Calculated electron affinity, ionisation energy and minimum direct gap for films with (100) faces

Listed are 7 films with (100) faces. For each, electron affinity, ionisation energy and minimum direct gap were calculated with PBE, using SIESTA 5.4.2. The calculations use structures previously relaxed with PBEsol.

\begin{tabular}{lrrrrr}
\hline
crystal & crystal structure & film & electron affinity (eV) & ionisation energy (eV) & minimum direct gap (eV) \\
\hline
HfO2(100) & Pca2\_1 & 7.8 Å & 2.94 & 7.0 & 4.10 \\
Sc2InN3(100) & C2/m & 20.4 Å & 3.12 & 3.9 & 0.93 \\
AlGaO3(100) & C2/m & 11.7 Å & 3.67 & 6.8 & 3.14 \\
ZnCd2S3(100) & C2 & 6.0 Å & 3.68 & 5.9 & 2.27 \\
ZnGeN2(100) & Pna2\_1 & 5.4 Å & 3.72 & 5.5 & 1.81 \\
MgZn4O5(100) & I-4 & 7.2 Å & 4.38 & 5.8 & 1.45 \\
GaPO4(100) & I-4 & 7.4 Å & 5.26 & 8.5 & 3.24 \\
\hline
\end{tabular}

A larger minimum direct gap mostly goes with a higher ionisation energy. The tendency does not hold for HfO2(100) compared with GaPO4(100). Although HfO2(100) has the larger minimum direct gap (4.10 eV, against 3.24 eV for GaPO4(100)), its ionisation energy of 7.0 eV is lower than the 8.5 eV of GaPO4(100).